# Values of maximum gap near the Fermi level and distance to the site's neighbours obtained for point defects in crystals that contain sulfur

The table below lists the maximum gap near the Fermi level and distance to the site's neighbours of 7 point defects in crystals that contain sulfur, as calculated with r2SCAN0 in the unnamed plane-wave code.

\begin{tabular}{lrrrr}
\hline
crystal & crystal structure & defect & max. gap near the Fermi level (eV) & mean distance to neighbours (Å) \\
\hline
Cu2ZnSnS4 & I-4 & Ti-doped, cell of 40 atoms & 1.4 & 2.351 \\
Cu2HgGeS4 & Pmn2\_1 & Si-doped, cell of 32 atoms & 2.3 & 2.137 \\
CdCu2SiS4 & Pmn2\_1 & Ge-doped, cell of 32 atoms & 3.2 & 2.213 \\
CdS & wurtzite & Ca-doped, cell of 36 atoms & 3.3 & 2.683 \\
Ag3SO4F & P-43m & Na-doped, cell of 36 atoms & 3.8 & 2.392 \\
AlAgS2 & P3m1 & 5.56\% Se & 3.8 & 2.478 \\
ZnS & P6\_3mc & Hg-doped, cell of 32 atoms & 4.0 & 2.497 \\
\hline
\end{tabular}

The maximum gap near the Fermi level ranged from 1.4 eV for Ti-doped Cu2ZnSnS4 to 4.0 eV for Hg-doped ZnS. The table showed a tendency for the distance to the site's neighbours to be larger in crystals where the maximum gap near the Fermi level was larger.

This tendency did not hold for Na-doped Ag3SO4F and Ca-doped CdS. Although Na-doped Ag3SO4F had the larger maximum gap near the Fermi level (3.8 eV against 3.3 eV), its distance to the site's neighbours of 2.392 Å was smaller than the 2.683 Å of Ca-doped CdS. The 3 crystals that contain copper had a mean maximum gap near the Fermi level of 2.3 eV, compared with 3.7 eV for the others.